The table below lists the mean nearest-neighbour distance, maximum zone-centre phonon frequency without LO shift, density and formation energy of 8 crystals of space group Pm that contain germanium, all calculated with MACE-MPA-0 in MACE.

| crystal | mean nearest-neighbour distance (Å) | max. phonon at Γ, no LO shift (cm⁻¹) | density (g/cm³) | formation energy (eV/atom) |
|---|---|---|---|---|
| NiPd2RuGe4 | 2.47 | 228 | 8.899 | −0.35 |
| Ni3MoSi2Ge2 | 2.37 | 356 | 7.200 | −0.31 |
| Si3Ge3P8 | 2.27 | 483 | 3.022 | 0.09 |
| PdPt5SiGe2 | 2.48 | 350 | 15.014 | −0.46 |
| TiPt3Si3Ge | 2.46 | 344 | 10.484 | −0.61 |
| Ti4Ni4Si3Ge | 2.41 | 375 | 5.987 | −0.81 |
| Zr4Ni4Si3Ge | 2.50 | 363 | 6.825 | −0.88 |
| V5Ni4Pt4Ge3 | 2.50 | 255 | 11.369 | −0.32 |

Of all crystals in the table, Si3Ge3P8 has the highest maximum zone-centre phonon frequency without LO shift (483 cm⁻¹) and NiPd2RuGe4 the lowest maximum zone-centre phonon frequency without LO shift (228 cm⁻¹). On the whole, the maximum zone-centre phonon frequency without LO shift and the density move in opposite directions: a higher maximum zone-centre phonon frequency without LO shift tends to come with a lower density. The trend breaks for PdPt5SiGe2 and NiPd2RuGe4. PdPt5SiGe2 has a maximum zone-centre phonon frequency without LO shift of 350 cm⁻¹ and NiPd2RuGe4 one of 228 cm⁻¹, yet the density is 15.014 g/cm³ for PdPt5SiGe2 and 8.899 g/cm³ for NiPd2RuGe4, so higher for PdPt5SiGe2. Ni3MoSi2Ge2 and PdPt5SiGe2 have nearly the same maximum zone-centre phonon frequency without LO shift (356 cm⁻¹ and 350 cm⁻¹), but clearly different densities (7.200 g/cm³ and 15.014 g/cm³).